**Densities across crystals of two elements**

For 7 crystals of two elements, the densities below were calculated with optPBE-vdW in VASP 6.6.1. Mean atomic masses are taken from the formula and were not calculated.

<table>
<tr><th>crystal</th><th>density (g/cm³)</th><th>mean atomic mass (u)</th></tr>
<tr><td>NbRh (P4/mmm)</td><td>10.2</td><td>98</td></tr>
<tr><td>SnSe2 (CdI2 type)</td><td>5.5</td><td>92</td></tr>
<tr><td>CaNi2 (cubic Laves)</td><td>5.6</td><td>52</td></tr>
<tr><td>TaF3 (ReO3 type)</td><td>5.6</td><td>59</td></tr>
<tr><td>BAs (zinc blende)</td><td>5.0</td><td>43</td></tr>
<tr><td>In2Au (antifluorite)</td><td>9.2</td><td>142</td></tr>
<tr><td>ScF3 (ReO3 type)</td><td>2.5</td><td>25</td></tr>
</table>

As a rule, a higher mean atomic mass goes with a higher density in this table. One exception: SnSe2 has a higher mean atomic mass than CaNi2 (92 u against 52 u), while its density is lower (5.5 g/cm³ against 5.6 g/cm³). The density follows from the mean atomic mass over the volume per atom, times 1.6605 to convert from u/Å³ to g/cm³.